### Computed surface energy and mean nearest-neighbour distance for films that contain germanium

This table collects the surface energy and mean nearest-neighbour distance of 13 films that contain germanium. Each value was calculated in SevenNet with SevenNet-0+D3(BJ).

| crystal | crystal structure | film | surface energy (J/m²) | mean nearest-neighbour distance (Å) |
|---|---|---|---|---|
| SiGeN2O(100) | P2_1 | 19.3 Å | 1.833 | 1.6943 |
| Al2SiGeO7(010) | Cm | 3.9 Å | 2.293 | 1.7684 |
| LiGeBO4(100) | I-4 | 6.8 Å | 1.352 | 1.6071 |
| TiGeO4(010) | Cmmm | 12.9 Å | 1.034 | 1.8750 |
| HfGeO4(100) | Cmmm | 9.8 Å | 1.251 | 1.9153 |
| SiGeO4(100) | Pmn2_1 | 5.6 Å | 1.102 | 1.7230 |
| Mg6SiGe2(100) | Immm | 9.1 Å | 1.002 | 2.7122 |
| Ca4SiGe(101) | P4/mmm | 8.2 Å | 0.589 | 3.0470 |
| GeSnO4(100) | P-42_1m | 4.6 Å | 0.996 | 1.8287 |
| ZrGeO4(010) | Cmmm | 13.5 Å | 1.230 | 1.9393 |
| GeO2(100) | rutile | 8.9 Å | 1.166 | 1.8689 |
| Si3GeO8(100) | Cmmm | 9.1 Å | 1.634 | 1.7555 |
| SiGe2Pb3C6(10-10) | P31m | 10.4 Å | 0.892 | 2.0211 |

The surface energy ranges from 0.589 J/m² for Ca4SiGe(101) to 2.293 J/m² for Al2SiGeO7(010). For most pairs of crystals, the one with the larger mean nearest-neighbour distance has the lower surface energy. ZrGeO4(010) and GeSnO4(100) run against this tendency. ZrGeO4(010) has the larger mean nearest-neighbour distance of the two (1.9393 Å and 1.8287 Å), while its surface energy is higher (1.230 J/m² and 0.996 J/m²). Averaged over the 10 crystals that contain oxygen, the surface energy is 1.389 J/m². For the remaining crystals the mean is 0.828 J/m². With a mean nearest-neighbour distance of 1.6943 Å for SiGeN2O(100) and 1.7230 Å for SiGeO4(100), the two crystals are almost equal in this respect. Their surface energy, however, is 1.833 J/m² and 1.102 J/m².